### Values of volume per atom, density of states near the Fermi level and density across crystals of space group P4/mbm that contain nickel

For 9 crystals of space group P4/mbm that contain nickel, the volume per atom, density of states near the Fermi level and density were calculated with PBE using VASP and are given below.

```
crystal   volume per atom (Å³)  DOS within 0.2 eV of the Fermi level (states/eV per atom)  density (g/cm³)
Ce2InNi2                20.761                                                       1.64              8.2
La2InNi2                22.831                                                       0.70              7.4
Hf2AlNi2                16.087                                                       0.67             10.3
Zr2InNi2                17.434                                                       0.66              7.9
Sc2InNi2                17.276                                                       0.63              6.2
Lu2InNi2                19.123                                                       0.63             10.1
Mg2Ni2Sn                16.936                                                       0.60              5.6
Hf2Ni2Sn                16.989                                                       0.44             11.6
Ga2Ni2Sn                15.306                                                       0.44              8.1
```

The largest volume per atom belongs to La2InNi2 (22.831 Å³), the smallest to Ga2Ni2Sn (15.306 Å³). In most cases, the volume per atom is larger where the density of states near the Fermi level is higher. Compared with Sc2InNi2, Hf2AlNi2 has a higher density of states near the Fermi level, 0.67 states/eV per atom against 0.63 states/eV per atom, and nevertheless a smaller volume per atom, 16.087 Å³ against 17.276 Å³. The mean volume per atom is 19.485 Å³ among the 5 crystals that contain indium and 16.329 Å³ among the others.